## Density and volume per atom of crystals of two elements

Using VASP 6.6.1, the density and volume per atom were calculated at the PBE+D3(BJ) level for 11 crystals of two elements, and the values are summarised in the following table. The column for mean atomic mass requires no calculation, since it is fixed by the formula of each crystal.

| crystal | density (g/cm³) | volume per atom (Å³) | mean atomic mass (u) |
|---|---|---|---|
| RhTe2 (CdI2 type) | 8.530 | 23.2 | 119.4 |
| IrS2 (P6_3/mmc) | 8.112 | 17.5 | 85.4 |
| ZrTe2 (CdI2 type) | 6.761 | 28.4 | 115.5 |
| Sb2Te3 (R-3m) | 6.614 | 31.4 | 125.3 |
| BaSb2 (P2_1/m) | 6.160 | 34.2 | 127.0 |
| In2Te3 (Imm2) | 5.768 | 35.3 | 122.5 |
| Ge3N4 (I-43d) | 5.581 | 11.6 | 39.1 |
| GaSe (P6_3mc) | 5.045 | 24.5 | 74.3 |
| TiBr4 (P2/c) | 4.165 | 29.3 | 73.5 |
| SeS2 (C2) | 3.341 | 23.7 | 47.7 |
| MgO (zinc blende) | 2.813 | 11.9 | 20.2 |

Crystals with a higher mean atomic mass generally have a larger volume per atom as well. The comparison of RhTe2 with TiBr4 runs counter to this trend. Although RhTe2 has the higher mean atomic mass of the two (119.4 u against 73.5 u), its volume per atom is smaller (23.2 Å³ against 29.3 Å³).